Surface energy, work function and mean nearest-neighbour distance of films that contain tantalum

The table below lists the surface energy, work function and mean nearest-neighbour distance of 7 films that contain tantalum, calculated with PBEsol in GPAW.

```
crystal,crystal structure,film,surface energy (J/m²),work function (eV),mean nearest-neighbour distance (Å)
Ta2S5(010),Pmmn,14.6 Å,0.58,5.366,2.27
TaVP2(100),Imm2,4.8 Å,3.02,4.691,2.36
TaGe2Sb(11-20),R3m,5.5 Å,0.86,4.436,2.64
Ta2GaC(10-10),P6_3/mmc,8.0 Å,3.09,4.341,2.28
TaAl(110),P4/mmm,9.9 Å,2.27,4.193,2.78
TaW(100),Cmmm,4.8 Å,3.74,3.850,2.65
Ta2C(10-10),CdI2 type,10.7 Å,3.94,3.706,2.15
```

Among these crystals, Ta2C(10-10) has the highest surface energy, at 3.94 J/m², and Ta2S5(010) the lowest, at 0.58 J/m². In general, the surface energy tends to be lower where the work function is larger, though not in every case. For TaVP2(100) (work function 4.691 eV, surface energy 3.02 J/m²) and TaGe2Sb(11-20) (work function 4.436 eV, surface energy 0.86 J/m²), the tendency fails: the larger work function belongs to TaVP2(100), yet its surface energy is higher.